Using UPET 0.3.1 with PET-OMAD-S, the lattice parameter a, formation energy and density were computed for 14 crystals of space group Pmmm that contain tungsten. The table below summarises the results. The column of mean atomic mass followed from the formula alone and was not part of the calculated results.

```
crystal    mean atomic mass (u)  a (Å)  formation energy (eV/atom)  density (g/cm³)
W2SiGeTe8                   124  3.937                       0.282            7.407
Zr2TaWSi4                    82  3.675                      -0.329            8.513
Al5W3                        86  3.622                       0.049            9.523
ZrWSi2                       83  3.492                      -0.224            8.722
Ti3WSi4                      55  3.446                      -0.450            6.402
HfWSiGe                     116  3.400                      -0.154           11.907
Hf2NbWGe8                   101  3.366                      -0.303           10.277
Ti2VWSi4                     55  3.363                      -0.394            6.621
Ta2NbWGe8                   102  3.345                      -0.224           10.774
NbWMo2Ge8                    87  3.313                      -0.223            9.617
NbV2WGe8                     80  3.289                      -0.201            8.930
TaW2Mo                      161  3.173                      -0.089           16.721
NbWMo6                      107  3.148                      -0.042           11.331
Ta3WC4                       97  3.127                      -0.461           14.929
```

The lattice parameter a and the density generally moved in opposite directions: a larger lattice parameter a mostly went with a lower density. This tendency did not hold for Al5W3 and Ti2VWSi4. Although Al5W3 had the larger lattice parameter a (3.622 Å against 3.363 Å), its density of 9.523 g/cm³ was higher than the 6.621 g/cm³ of Ti2VWSi4. The tendency was likewise broken by HfWSiGe relative to NbV2WGe8. With 3.400 Å, the lattice parameter a of HfWSiGe was larger than the 3.289 Å of NbV2WGe8, whereas the density of HfWSiGe was higher, at 11.907 g/cm³ compared with 8.930 g/cm³.